The table lists volume per atom, density of states near the Fermi level, density and formation energy for 9 crystals of space group R3m, calculated at the revPBE level with SIESTA.

```
crystal    volume per atom (Å³)  DOS within 0.2 eV of the Fermi level (states/eV per atom)  density (g/cm³)  formation energy (eV/atom)
Ge3Pb3C2                   23.2                                                      0.269             7.73                        0.62
Si3Ge3C2                   16.9                                                      0.156             4.01                        0.49
Nb2Ge3C5                   13.6                                                      0.362             5.66                        0.41
Nb2Si3C5                   12.3                                                      0.395             4.47                        0.05
AuSbTeSe                   26.5                                                      0.327             8.24                        0.00
AlIn4P2N3                  19.2                                                      0.078             5.10                       −0.03
AuBiTeSe                   27.6                                                      0.275             9.20                       −0.05
Ta3Nb2C5                   13.6                                                      0.455             9.61                       −0.15
TiTaNb2N4                  10.7                                                      0.458             9.16                       −1.23
```

Formation energy and density tend to move in opposite directions across the table. An exception is Ge3Pb3C2: its formation energy is higher than that of Nb2Si3C5 (0.62 eV/atom against 0.05 eV/atom), yet its density is higher (7.73 g/cm³ against 4.47 g/cm³). Ta3Nb2C5 has the highest density (9.61 g/cm³), Si3Ge3C2 the lowest (4.01 g/cm³).